### Gap between filled and empty levels and maximum atomic spin moment of point defects in crystals that contain aluminium

VASP was used with HSEsol for all entries. The table holds gap between filled and empty levels and maximum atomic spin moment. It covers 14 point defects in crystals that contain aluminium. A separate method was used for the structures. They were relaxed with PBEsol first.

| crystal | crystal structure | defect | gap between filled and empty levels (eV) | max. spin moment of an atom (μB) |
|---|---|---|---|---|
| GaAlN2 | P3m1 | C-doped, cell of 48 atoms | 0.000 | 0.3 |
| Sc2AlInO6 | R3 | Mg-doped, cell of 40 atoms | 0.000 | 0.1 |
| LiAlS2 | P3m1 | S-on-Li antisite, cell of 36 atoms | 0.000 | 0.0 |
| AlB2N3 | I-4m2 | Cd-doped, cell of 30 atoms | 0.000 | 0.1 |
| AlGaCu2O4 | P-3m1 | Al vacancy, cell of 31 atoms | 0.000 | 0.3 |
| Al2SbAs | P-4m2 | 5% Hg | 0.053 | 0.1 |
| YAl2N3 | Cmc2_1 | 25% Zn | 0.344 | 0.3 |
| Al2O3 | R-3 | Al vacancy (site 1 of 3), cell of 69 atoms | 0.467 | 0.3 |
| Al2B3N5 | Cm | Al vacancy (site 2 of 2), cell of 29 atoms | 0.612 | 0.5 |
| ScAl2N3 | P3m1 | Sc vacancy, cell of 23 atoms | 0.900 | 0.6 |
| Al6Te2Se3S | – | Sb-doped, sheet, cell of 36 atoms | 1.045 | 0.3 |
| AlGa2N3 | Immm | Ti-doped, cell of 30 atoms | 1.089 | 0.9 |
| La3Al3N2O6 | Cm | Al vacancy (3-fold site), cell of 27 atoms | 1.133 | 0.3 |
| AlSb | wurtzite | Ti-doped, cell of 36 atoms | 1.557 | 0.9 |

A larger gap between filled and empty levels mostly goes with a larger maximum atomic spin moment. The link is not strict. The Al vacancy in La3Al3N2O6 and the Al vacancy in Al2B3N5 break this trend. The Al vacancy in La3Al3N2O6 has the larger gap between filled and empty levels of the two, 1.133 eV against 0.612 eV. Yet its maximum atomic spin moment is smaller: 0.3 μB against 0.5 μB.